Here are 12 crystals that contain cadmium, and for each one we've got the elastic constant C44 and density, computed with MACE-MPA-0 using MACE.

```
crystal	structure	C44 (GPa)	density (g/cm³)
Mg3Cd2Se2S3	R3m	13.9	3.521
MgCd3S4	P3m1	12.9	3.987
MgCd2Cu3O6	P3m1	13.1	5.678
CdCu3SiSnO8	R3m	31.6	5.834
SrCd2Sb2	P-3m1	11.1	5.881
EuZnCdP2	P3m1	29.2	5.987
SrCdSn2O6	R3	34.4	6.168
In2Cd2O5	P6_3/mmc	23.2	6.428
BeCdPb2As4	I-42m	22.4	6.464
MgZnCd2Sn4O12	R3	28.7	6.475
CdCoO2	P4/mmm	70.2	6.969
MnCdCoSi	P4mm	74.5	7.704
```

Roughly speaking, crystals with a higher density tend to have a higher elastic constant C44 too. It doesn't hold for BeCdPb2As4 compared with CdCu3SiSnO8. Its density is higher (6.464 g/cm³ against 5.834 g/cm³), yet its elastic constant C44, at 22.4 GPa, is lower than that of CdCu3SiSnO8, at 31.6 GPa. There's a further exception with Mg3Cd2Se2S3 and SrCd2Sb2. The density of SrCd2Sb2 (5.881 g/cm³) is higher than that of Mg3Cd2Se2S3 (3.521 g/cm³), and yet the elastic constant C44 of SrCd2Sb2, 11.1 GPa, is lower than that of Mg3Cd2Se2S3, 13.9 GPa. Averaged over the 4 crystals that contain magnesium, elastic constant C44 comes to 17.1 GPa. For all the others it's 37.1 GPa.